The table below lists the density and volume per atom of 6 crystals of space group P1 that contain phosphorus, which I calculated with PBEsol in VASP. Unlike the other columns, the mean atomic mass was not calculated but obtained from the formula.

```
crystal    density (g/cm³)  mean atomic mass (u)  volume per atom (Å³)
CsPbP                5.153                   124                  39.9
AlGa3P4              3.698                    45                  20.2
Ga2SbP3              4.854                    59                  20.2
InP4                 4.024                    48                  19.7
Al2SbP3              3.999                    45                  18.6
Al8B4P9N3            2.686                    24                  14.9
```

Crystals with a higher mean atomic mass tend to have a larger volume per atom as well, although the trend is not without exceptions. For InP4 and AlGa3P4, the trend is reversed: InP4 has the higher mean atomic mass of the two (48 u and 45 u), but the volume per atom of InP4 (19.7 Å³) is smaller than that of AlGa3P4 (20.2 Å³). CsPbP has the largest volume per atom in the table, at 39.9 Å³, while the smallest volume per atom, 14.9 Å³, belongs to Al8B4P9N3.